## Computed values of maximum atomic spin moment, maximum gap near the Fermi level, change in volume per atom and substitution energy for rhenium-doped crystals

This table records the maximum atomic spin moment, maximum gap near the Fermi level, change in volume per atom and substitution energy calculated for 7 rhenium-doped crystals. The unnamed code was used with r2SCAN throughout.

```
crystal    crystal structure                      defect  max. spin moment of an atom (μB)  max. gap near the Fermi level (eV)  change in volume (%)  substitution energy (eV)
SnS                     Pnma  Re-doped, cell of 32 atoms                               0.7                               0.213                -1.679                     3.546
Ta3N5                   Cmcm  Re-doped, cell of 48 atoms                               0.9                               0.773                -0.265                     4.497
Rb3Cr2Cl9           P6_3/mmc  Re-doped, cell of 28 atoms                               2.7                               0.618                 0.237                     3.606
SnS2                   Fd-3m  Re-doped, cell of 24 atoms                               1.8                               0.513                -1.068                     0.529
ZnTe             zinc blende  Re-doped, cell of 32 atoms                               0.6                               0.638                -0.155                     4.758
Ge                   diamond  Re-doped, cell of 32 atoms                               0.6                               0.271                 0.013                     3.108
ZnS                   P6_3mc  Re-doped, cell of 48 atoms                               0.5                               0.935                 0.038                     4.829
```

The highest substitution energy in the table, 4.829 eV, was found for Re-doped ZnS. The lowest, 0.529 eV, was found for Re-doped SnS2. Crystals with a larger maximum gap near the Fermi level mostly had a higher substitution energy as well. One counterexample was Re-doped SnS2, whose maximum gap near the Fermi level of 0.513 eV was larger than that of Re-doped SnS, at 0.213 eV. Its substitution energy, 0.529 eV, was nevertheless lower than the 3.546 eV found for Re-doped SnS. Energies of the defects, all neutral, were given for atoms exchanged with the pure elements.